## Table of distance to the site's neighbours and change in volume per atom for point defects in crystals that contain gallium

The table listed the distance to the site's neighbours and change in volume per atom of 19 point defects in crystals that contain gallium, calculated with GFN1-xTB in tblite.

```
crystal      crystal structure                      defect  mean distance to neighbours (Å)  change in volume (%)
Al2GaAs3                  Imm2  In-doped, cell of 30 atoms                           2.6690                   0.9
Al2GaP3                     Cm  Sn-doped, cell of 24 atoms                           2.6632                  -0.1
Al2Ga2SbP3                 R3m  Te-doped, cell of 32 atoms                           2.6408                   1.3
Al3GaAsP3                 Pmm2  Hg-doped, cell of 32 atoms                           2.6352                   1.1
Ga3AlAs4                  Amm2                      25% Ge                           2.6132                   1.2
Al2Ga4As5N                  Pm  Hg-doped, cell of 24 atoms                           2.6109                   1.4
AlGaIn2P4                P-4m2                      25% Sn                           2.5910                  -0.2
AlGa2As2P                 Imm2  Se-doped, cell of 30 atoms                           2.5647                   2.5
GaAs               zinc blende  Zn-doped, cell of 32 atoms                           2.5578                  -0.3
Al3Ga3SbAs5               P3m1  Zn-doped, cell of 48 atoms                           2.5482                   0.0
Al2Ga6As7P                P3m1  Zn-doped, cell of 48 atoms                           2.5480                   0.0
Al2Ga3As2P3                R3m  Zn-doped, cell of 30 atoms                           2.5304                   0.0
Ga3InP4                    R3m   S-doped, cell of 32 atoms                           2.5075                   1.1
Ga5In2P7                   R3m                      20% Zn                           2.5023                   1.6
Ga2InAsP2                I-4m2   S-doped, cell of 30 atoms                           2.4855                   1.1
AlGa3As3P                   Cm  Si-doped, cell of 32 atoms                           2.3529                   1.2
GaB4P5                      Cm  Te-doped, cell of 30 atoms                           2.3042                   2.5
AlGa2In3P6                P31m  Si-doped, cell of 36 atoms                           2.2721                  -1.0
Al3Ga4SbAs6              I-4m2                     8.33% C                           2.0971                  -4.2
```

- Sorting the crystals by distance to the site's neighbours left their values of change in volume per atom without any clear pattern.
- Averaged over the 3 crystals that contain antimony, the change in volume per atom was -1.0 %, and over the rest 0.8 %.
- With a distance to the site's neighbours of 2.5647 Å, Se-doped AlGa2As2P was close to Zn-doped GaAs (2.5578 Å), but its change in volume per atom of 2.5 % differed clearly from the -0.3 % of Zn-doped GaAs.